**Fermi velocity, density and density of states near the Fermi level of crystals that contain arsenic from calculation**

For 6 crystals that contain arsenic, the table reports Fermi velocity, density and density of states near the Fermi level. All entries come from SCAN calculations run in GPAW 26.7.0.

| crystal | mean Fermi velocity (×10⁵ m/s) | density (g/cm³) | DOS within 0.2 eV of the Fermi level (states/eV per atom) |
|---|---|---|---|
| AlAs (NiAs type) | 7.41 | 4.690 | 0.16 |
| SnAs (rock salt) | 15.04 | 6.795 | 0.32 |
| AlAs (rock salt) | 7.66 | 4.660 | 0.37 |
| GaAs (rock salt) | 9.76 | 6.376 | 0.53 |
| InAs (rock salt) | 8.54 | 6.939 | 0.54 |
| WAs (I4_1md) | 4.59 | 13.557 | 0.55 |

Values of density range from 4.660 g/cm³ for AlAs (rock salt) up to 13.557 g/cm³ for WAs. Sorting by density shows a tendency: the higher the density, the higher the density of states near the Fermi level, with some departures.

For AlAs (NiAs type) (density 4.690 g/cm³, density of states near the Fermi level 0.16 states/eV per atom) and AlAs (rock salt) (density 4.660 g/cm³, density of states near the Fermi level 0.37 states/eV per atom), the tendency fails: the higher density belongs to AlAs (NiAs type), yet its density of states near the Fermi level is lower. Along the series AlAs (rock salt) 4.660 g/cm³, GaAs 6.376 g/cm³, InAs 6.939 g/cm³, only one element changes, moving down its group, and the density rises at each step.